Crystals that contain tellurium compared by electronic permittivity, effective electron mass, bulk modulus and transverse speed of sound

This table covers 7 crystals that contain tellurium. Their electronic permittivity, effective electron mass, bulk modulus and transverse speed of sound were calculated in the unnamed plane-wave code at the PBEsol level.

| crystal | electronic relative permittivity | electron mass (mₑ) | bulk modulus (GPa) | transverse speed of sound (km/s) |
|---|---|---|---|---|
| LiAlTe2 (I-42d) | 6.3 | 0.382 | 29.8 | 1.8 |
| Mg3Te2Se (I-4m2) | 5.4 | 0.186 | 39.5 | 1.8 |
| Mg4BeCdTe6 (Cm) | 6.4 | 0.157 | 39.9 | 1.8 |
| Mg2BeCd2Te5 (R3m) | 7.2 | 0.124 | 41.0 | 1.7 |
| MgBe4CdTe6 (P3) | 7.4 | 0.436 | 50.5 | 2.2 |
| La4TeSO4 (Cmmm) | 6.4 | 0.656 | 75.3 | 2.2 |
| LiTaTeO6 (Imma) | 3.9 | 0.628 | 114.5 | 4.1 |

In this set, the bulk modulus is highest for LiTaTeO6 (114.5 GPa) and lowest for LiAlTe2 (29.8 GPa). As the bulk modulus rises, the transverse speed of sound mostly rises too, though not in every case. Mg2BeCd2Te5 runs against this trend: its bulk modulus is higher than that of LiAlTe2 (41.0 GPa against 29.8 GPa), yet its transverse speed of sound, at 1.7 km/s, is lower than the 1.8 km/s of LiAlTe2. Taken as a group, the 4 crystals that contain magnesium have a mean bulk modulus of 42.7 GPa, while the others have one of 73.2 GPa.